For 6 crystals of the CsCl type, the density and lattice parameter a were calculated with PET-OMAD-S in UPET 0.3.1 and are given below.

<table>
<tr><th>crystal</th><th>density (g/cm³)</th><th>a (Å)</th></tr>
<tr><td>NiGe</td><td>8.6</td><td>2.9350</td></tr>
<tr><td>LaCd</td><td>7.2</td><td>3.8726</td></tr>
<tr><td>ScRh</td><td>7.6</td><td>3.1832</td></tr>
<tr><td>TaAl</td><td>10.5</td><td>3.2003</td></tr>
<tr><td>ZnPt</td><td>15.6</td><td>3.0287</td></tr>
<tr><td>InSb</td><td>7.6</td><td>3.7282</td></tr>
</table>

The highest density belongs to ZnPt and the lowest density to LaCd. Across the table, the lattice parameter a largely falls as the density rises. The trend does not hold for TaAl compared with NiGe. With a density of 10.5 g/cm³ against 8.6 g/cm³, TaAl still has the larger lattice parameter a, 3.2003 Å against 2.9350 Å.